This table holds maximum zone-centre phonon frequency without LO shift and mean nearest-neighbour distance of 13 crystals that contain antimony. None of it is measured. I calculated everything with PET-OMat-S+D3(BJ) in UPET.

| crystal | structure | max. phonon at Γ, no LO shift (cm⁻¹) | mean nearest-neighbour distance (Å) |
|---|---|---|---|
| CrSbO4 | Cmcm | 762.15 | 1.9195 |
| SbBrO | Pnma | 526.79 | 2.3339 |
| Al12BiSb2As3P6 | P1 | 426.66 | 2.4127 |
| Ga4SbAs5 | I-4 | 248.61 | 2.5030 |
| Ga3InSbAs3 | Cm | 255.41 | 2.5036 |
| Al2SbAs | R3m | 364.12 | 2.5131 |
| CuSbCl4 | C2/m | 246.47 | 2.5816 |
| Sb4S4I3Br | Pm | 313.09 | 2.6987 |
| ScSb3Te2Se4 | Cm | 229.05 | 2.8121 |
| InSbTeSe2 | R3m | 187.36 | 2.8560 |
| ScSb3Te5Se | Pm | 225.19 | 2.8769 |
| Sb2TeSe2 | R-3m | 180.65 | 2.8820 |
| In2BiSbTe6 | Cm | 153.25 | 2.9840 |

Crystals with a higher maximum zone-centre phonon frequency without LO shift mostly have a smaller mean nearest-neighbour distance. One exception: Al2SbAs has a higher maximum zone-centre phonon frequency without LO shift than Ga4SbAs5, 364.12 cm⁻¹ against 248.61 cm⁻¹, but its mean nearest-neighbour distance is larger, 2.5131 Å against 2.5030 Å. 5 crystals contain tellurium. Their maximum zone-centre phonon frequency without LO shift averages 195.10 cm⁻¹, against 392.91 cm⁻¹ for the remaining ones.